Table of electron affinity and band gap for films that contain silicon

The table below holds the electron affinity and band gap of 10 films that contain silicon. All values were calculated with optB88-vdW in SIESTA 5.4.2. The crystal structures had been relaxed beforehand with PBE.

<table>
<tr><th>crystal</th><th>crystal structure</th><th>film</th><th>electron affinity (eV)</th><th>band gap (eV)</th></tr>
<tr><td>SiGeO4(100)</td><td>Cmmm</td><td>6.1 Å</td><td>5.5</td><td>2.882</td></tr>
<tr><td>SiO2(110)</td><td>I-4</td><td>12.5 Å</td><td>4.5</td><td>3.833</td></tr>
<tr><td>ZnSiN2(11-20)</td><td>R3m</td><td>7.6 Å</td><td>4.4</td><td>1.282</td></tr>
<tr><td>TiPtSi(110)</td><td>half-Heusler</td><td>10.4 Å</td><td>3.9</td><td>0.161</td></tr>
<tr><td>SiGe5(010)</td><td>Imm2</td><td>12.1 Å, H-capped</td><td>3.9</td><td>0.679</td></tr>
<tr><td>Si5Ge(11-20)</td><td>P3m1</td><td>7.8 Å, H-capped</td><td>3.6</td><td>1.326</td></tr>
<tr><td>SiC(110)</td><td>zinc blende</td><td>7.7 Å, H-capped</td><td>3.1</td><td>2.240</td></tr>
<tr><td>Si2CN4(100)</td><td>Aea2</td><td>13.8 Å</td><td>3.1</td><td>3.691</td></tr>
<tr><td>ZrSiC2(11-20)</td><td>P6_3mc</td><td>8.3 Å</td><td>2.7</td><td>0.980</td></tr>
<tr><td>MgSiN2(010)</td><td>Pna2_1</td><td>9.7 Å</td><td>2.6</td><td>2.978</td></tr>
</table>

The electron affinity ranges from 2.6 eV for MgSiN2(010) to 5.5 eV for SiGeO4(100). The band gap does not follow the electron affinity in any clear way here. For the 3 crystals that contain carbon, the electron affinity averages 3.0 eV. The remaining crystals average 4.1 eV.